### A table of iron-doped crystals with their distance to the site's neighbours, change in volume per atom and density of states near the Fermi level

The following table gives the calculated distance to the site's neighbours, change in volume per atom and density of states near the Fermi level for each of 8 iron-doped crystals. All values were obtained with r2SCAN+rVV10 in the unnamed plane-wave code.

| crystal | crystal structure | defect | mean distance to neighbours (Å) | change in volume (%) | DOS within 0.4 eV of the Fermi level (states/eV per atom) |
|---|---|---|---|---|---|
| VO2 | Pnma | Fe-doped, cell of 24 atoms | 1.979 | 1.282 | 0.450 |
| SnO | P4/nmm | Fe-doped, cell of 32 atoms | 1.989 | −0.359 | 0.028 |
| YGa5Co | P4/mmm | Fe-doped, cell of 28 atoms | 2.431 | 0.180 | 0.306 |
| PtSi | Pnma | Fe-doped, cell of 32 atoms | 2.567 | −1.605 | 0.239 |
| TiCoSi | P-62m | Fe-doped, cell of 27 atoms | 2.600 | 0.080 | 0.608 |
| Mn3Al10 | P6_3/mmc | Fe-doped, cell of 26 atoms | 2.608 | −0.460 | 0.371 |
| TiRu | CsCl type | Fe-doped, cell of 32 atoms | 2.619 | −0.659 | 0.252 |
| CoCuSn4 | P4/mmm | Fe-doped, cell of 24 atoms | 2.649 | −1.865 | 0.446 |

In most cases, the crystals whose distance to the site's neighbours is larger are those whose change in volume per atom is smaller. The tendency does not hold in every case. Compare Fe-doped Mn3Al10 and Fe-doped PtSi: the former has the larger distance to the site's neighbours (2.608 Å against 2.567 Å), but its change in volume per atom is larger (−0.460 % against −1.605 %). The largest distance to the site's neighbours in the table belongs to Fe-doped CoCuSn4 (2.649 Å), the smallest to Fe-doped VO2 (1.979 Å). The distance to the site's neighbours hardly distinguishes Fe-doped VO2 (1.979 Å) from Fe-doped SnO (1.989 Å). The change in volume per atom, however, does: 1.282 % for Fe-doped VO2, −0.359 % for Fe-doped SnO.